Table: effective hole mass and density for crystals of space group Cmmm

Below are 9 crystals of space group Cmmm with their effective hole mass and density, as calculated in GPAW with PBEsol.

```
crystal   hole mass (mₑ)  density (g/cm³)
BeCdF4             1.415            4.939
RbKAl2H8           0.795            2.180
TlBiI4             0.406            5.547
LaNbO4             1.311            5.638
ZrTiO4             1.995            4.888
Ge3SnO8            1.343            6.353
TiSiO4             1.785            4.220
TlSbI4             0.332            5.209
HfTiO4             2.029            7.014
```

HfTiO4 comes out with the highest density, at 7.014 g/cm³, while RbKAl2H8 has the lowest density, at 2.180 g/cm³. For these crystals, knowing the density tells you little about the effective hole mass. The density hardly differs between TlBiI4 (5.547 g/cm³) and LaNbO4 (5.638 g/cm³). The effective hole mass does, though: 0.406 mₑ for TlBiI4, 1.311 mₑ for LaNbO4.